## Computed volume per atom and net spin moment per atom: crystals of three elements

In this example we computed the volume per atom and net spin moment per atom of 18 crystals of three elements. Every calculation used PBE and was run in VASP.

```
crystal    structure  volume per atom (Å³)  net moment per atom (μB)
CaNiSb        I4_1md                  23.0                       0.0
LaNiSn          Pnma                  22.6                       0.0
Cs3FeF6        Fm-3m                  22.3                       0.5
Nd2SbO2       I4/mmm                  21.6                       1.2
FeMo6Se8         R-3                  20.2                       0.2
LaFe4Sn2    P4_2/mnm                  18.7                       1.3
Ca2Co3Si4       Ibam                  16.2                       0.0
AlIn2Co2        Cmce                  16.0                       0.3
FeWP8          P-31c                  14.5                       0.0
Hf4Mn7Si6      Im-3m                  14.3                       0.6
Co2Pd3As        C2/m                  14.0                       0.5
HfAl8Co4      I4/mmm                  13.8                       0.0
CrSbO3           R32                  12.6                       0.6
V7Cr2Ni6        P2/m                  12.0                       0.0
CrNi6Mo         Pmm2                  11.5                       0.2
Fe6Co5Ni        Cmmm                  11.5                       2.2
Al2Fe3B       P4_332                  11.1                       0.8
FeCu2H6        Fm-3m                   6.3                       0.2
```

Of all the crystals, CaNiSb had the largest volume per atom (23.0 Å³), while FeCu2H6 had the smallest (6.3 Å³). In this set of crystals, the volume per atom told us little about the net spin moment per atom. We saw no clear pattern between them. The 3 crystals that contain chromium had a mean volume per atom of 12.0 Å³. For the other crystals the mean was 16.4 Å³.